The table below holds the work function and net spin moment per atom of 8 films with (110) faces, obtained from WC calculations performed in SIESTA. Prior relaxation of the structures used PBE.

| crystal | crystal structure | film | work function (eV) | net moment per atom (μB) |
|---|---|---|---|---|
| Co2PdPt(110) | Pmmm | 6.5 Å | 5.15 | 1.198 |
| Fe2NiPt(110) | Pmmm | 4.3 Å | 4.84 | 1.771 |
| FeCo(110) | CsCl type | 12.1 Å | 4.72 | 2.268 |
| MnAlNiPd(110) | P4mm | 8.3 Å | 4.52 | 1.111 |
| MnNi2Sn(110) | Heusler | 8.6 Å | 4.30 | 1.114 |
| VNiSi(110) | half-Heusler | 3.9 Å | 4.27 | 0.333 |
| ZnFeNiSn(110) | P4mm | 4.3 Å | 4.24 | 0.670 |
| ScTaCo2(110) | P4/mmm | 8.7 Å | 3.46 | 0.130 |

The work function spans from 3.46 eV for ScTaCo2(110) to 5.15 eV for Co2PdPt(110). Crystals with a larger work function tend to have a larger net spin moment per atom as well. Co2PdPt(110) departs from this trend: its work function of 5.15 eV exceeds the 4.72 eV of FeCo(110), yet its net spin moment per atom of 1.198 μB is smaller than the 2.268 μB of FeCo(110).